## The ionisation energy, minimum direct gap and electron affinity of films that contain magnesium, as calculated

Here are 10 films that contain magnesium with their ionisation energy, minimum direct gap and electron affinity, calculated with HSEsol using VASP. For the geometries, I used structures relaxed with PBE.

```
crystal           crystal structure    film  ionisation energy (eV)  minimum direct gap (eV)  electron affinity (eV)
MgZnSeS(11-20)                 P3m1   4.1 Å                     7.1                     4.07                    3.00
MgAlGaO4(11-20)                 R3m   7.9 Å                     7.0                     3.92                    3.06
Mg2SeS(11-20)                  P3m1  10.3 Å                     6.9                     3.82                    3.12
MgZnO2(11-20)                   R3m   6.5 Å                     6.8                     3.66                    3.27
Mg4Te3Se(010)                    Cm  11.3 Å                     6.5                     3.19                    3.27
MgO(001)                  rock salt   4.2 Å                     6.4                     4.72                    1.71
MgTe(10-10)               NiAs type  14.7 Å                     6.2                     2.19                    4.27
CaMgS2(10-10)                  R-3m   6.7 Å                     5.7                     2.69                    3.03
Na4MgTe2Cl2(100)             I4/mmm   8.8 Å                     4.8                     2.30                    2.90
Mg3SeO2(11-20)                P-3m1   9.9 Å                     4.4                     0.62                    3.74
```

The highest ionisation energy belongs to MgZnSeS(11-20) (7.1 eV), while Mg3SeO2(11-20) has the lowest (4.4 eV). On the whole, the minimum direct gap rises with the ionisation energy in this table. Mg2SeS(11-20) doesn't follow this. Its ionisation energy is higher than that of MgO(001) (6.9 eV against 6.4 eV), yet its minimum direct gap, 3.82 eV, is smaller than the 4.72 eV of MgO(001).